**Calculated values of elastic constant C44, maximum zone-centre phonon frequency without LO shift, elastic constant C33 and elastic constant C13 for crystals of space group I4mm**

We report the elastic constant C44, maximum zone-centre phonon frequency without LO shift, elastic constant C33 and elastic constant C13 of 9 crystals of space group I4mm. Each value was calculated with SevenNet-l3i5, as implemented in SevenNet.

| crystal | C44 (GPa) | max. phonon at Γ, no LO shift (cm⁻¹) | C33 (GPa) | C13 (GPa) |
|---|---|---|---|---|
| TaNb3In2Ge4Sb2 | 33.82 | 274.75 | 148.9 | 85.14 |
| NaLaTiO4 | 55.85 | 665.66 | 178.8 | 112.33 |
| BaSrIrO4 | 39.32 | 582.80 | 195.7 | 67.49 |
| MnCoNi | 151.01 | 293.78 | 215.3 | 121.52 |
| CuAg2Mo2 | 85.69 | 266.92 | 217.2 | 145.51 |
| CrAlMo | 74.95 | 319.45 | 268.3 | 131.67 |
| TiWGe | 81.26 | 251.35 | 333.7 | 154.83 |
| MnFeNi | 161.92 | 353.72 | 378.4 | 331.17 |
| HfTa3NbC5 | 125.44 | 625.76 | 624.0 | 134.39 |

A higher elastic constant C33 is, in most cases, accompanied by a higher elastic constant C13. HfTa3NbC5 departs from this trend. Its elastic constant C33 is higher than that of TiWGe (624.0 GPa against 333.7 GPa), yet its elastic constant C13 is lower (134.39 GPa against 154.83 GPa). The highest elastic constant C13 in the set belongs to MnFeNi, at 331.17 GPa, while BaSrIrO4 has the lowest elastic constant C13, at 67.49 GPa.